**Calculated formation energy and mean nearest-neighbour distance of crystals that contain zinc**

Using VASP, rev-vdW-DF2 calculations were carried out for 9 crystals that contain zinc. The table holds their calculated formation energy and mean nearest-neighbour distance. The mean atomic mass column followed directly from each formula and was not calculated.

| crystal | formation energy (eV/atom) | mean nearest-neighbour distance (Å) | mean atomic mass (u) |
|---|---|---|---|
| ZnGeSn2O4 (P4mm) | −1.29 | 2.11 | 54.9 |
| ZnPbO2 (P4mm) | −1.18 | 2.12 | 76.1 |
| ZnCu2O3 (P4/nmm) | −0.75 | 1.97 | 40.1 |
| ZnIn2S4 (R3m) | −0.67 | 2.46 | 60.5 |
| Zn3In2S6 (P3m1) | −0.73 | 2.39 | 56.2 |
| MgZnSn2H6 (Amm2) | 0.27 | 1.67 | 33.3 |
| HfZnPb2O5 (P3m1) | −1.85 | 2.14 | 82.0 |
| ZnSnN2 (P2_1/c) | −0.01 | 2.04 | 53.0 |
| ZnSn5O6 (P4mm) | −1.39 | 2.19 | 62.9 |

The largest mean nearest-neighbour distance in the table belonged to ZnIn2S4 (2.46 Å), the smallest to MgZnSn2H6 (1.67 Å). A higher mean atomic mass tended to go with a larger mean nearest-neighbour distance. An exception appeared between ZnPbO2 and Zn3In2S6. The mean atomic mass was 76.1 u for ZnPbO2 and 56.2 u for Zn3In2S6, but the mean nearest-neighbour distance was 2.12 Å and 2.39 Å, so the mean nearest-neighbour distance of ZnPbO2 was smaller. HfZnPb2O5 and ZnIn2S4 did not follow the tendency either. Although HfZnPb2O5 had the higher mean atomic mass, 82.0 u to 60.5 u, its mean nearest-neighbour distance of 2.14 Å was smaller than the 2.46 Å found for ZnIn2S4.